Table of Grüneisen parameter and volume per atom for crystals of three elements

Quantum ESPRESSO calculations with LDA gave the Grüneisen parameter and volume per atom of the 20 crystals of three elements in the table.

```
crystal	structure	Grüneisen parameter at 300 K	volume per atom (Å³)
AlInAs2	P-4m2	0.57	24.70
In2AsP	P-4m2	0.59	25.98
AlBP2	P-4m2	0.60	15.39
ZrSiO4	I4_1/amd	0.63	10.67
GaInAs2	P-4m2	0.69	24.66
Be2TeSe	P-4m2	0.88	18.91
Be2TeS	P-4m2	0.89	17.41
ZrCO4	I4_1/amd	0.97	9.10
LiAlSi	half-Heusler	1.11	16.61
LiAlGe	half-Heusler	1.19	16.99
Ca2SeS	P4/mmm	1.48	22.93
SrCaS2	P4/mmm	1.48	23.75
Sr4TeS3	Pm-3m	1.58	28.20
LaSc3As4	Pm-3m	1.60	21.70
BaSr3O4	Pm-3m	1.69	17.41
BaZrO3	I4/mcm	1.70	14.30
SrCaO2	P4/mmm	1.82	14.78
SrPb3S4	Pm-3m	2.08	25.07
Pb4SeS3	Pm-3m	2.31	25.56
MgCdO2	P4/mmm	2.34	11.20
```

No crystal in the table exceeds MgCdO2 in Grüneisen parameter (2.34), and none falls below AlInAs2 (0.57). No consistent trend links Grüneisen parameter and volume per atom in these data.

For Pb4SeS3, the Grüneisen parameter is 2.31 and the volume per atom is 25.56 Å³. For MgCdO2, they are 2.34 and 11.20 Å³. The Grüneisen parameters nearly agree, while the volumes per atom do not. Crystals that contain indium (3 in the table) average 0.62 in Grüneisen parameter, while the others average 1.43.